For 12 point defects in crystals that contain tungsten, the change in volume per atom and distance to the site's neighbours were calculated with PET-OMat-S using UPET, and the results are given below.

```
crystal,crystal structure,defect,change in volume (%),mean distance to neighbours (Å)
HfWN2,Pmm2,"S-doped, cell of 32 atoms",2.78,2.370
WMo2,CdI2 type,25% Zr,2.27,2.799
W3MoSi6Ge2,Imm2,16.7% Zn,1.29,2.684
Re2WO9,P4/mmm,5.56% N,0.76,1.893
RuWSi,P-62m,"As-doped, cell of 27 atoms",0.68,2.377
ReWO6,P4/mmm,4.17% Cl,0.67,2.392
W2MoSi6,Immm,"Zn-doped, cell of 27 atoms",0.53,2.651
WO3,ReO3 type,4.17% N,0.41,1.912
Re3W4,I4mm,5% Ta,0.29,2.763
TiRh2W,P4/mmm,25% Mo,-0.19,2.771
V3Al2WC2,P3m1,"Mn-doped, cell of 32 atoms",-0.51,1.983
Ir3W,P6_3/mmc,"Cr-doped, cell of 24 atoms",-0.93,2.733
```

The change in volume per atom and the distance to the site's neighbours show no clear relation in this table. Splitting the table gives a mean change in volume per atom of 1.36 % for the 3 crystals that contain molybdenum and 0.44 % for all others. The change in volume per atom is largest for S-doped HfWN2 (2.78 %) and smallest for Cr-doped Ir3W (−0.93 %).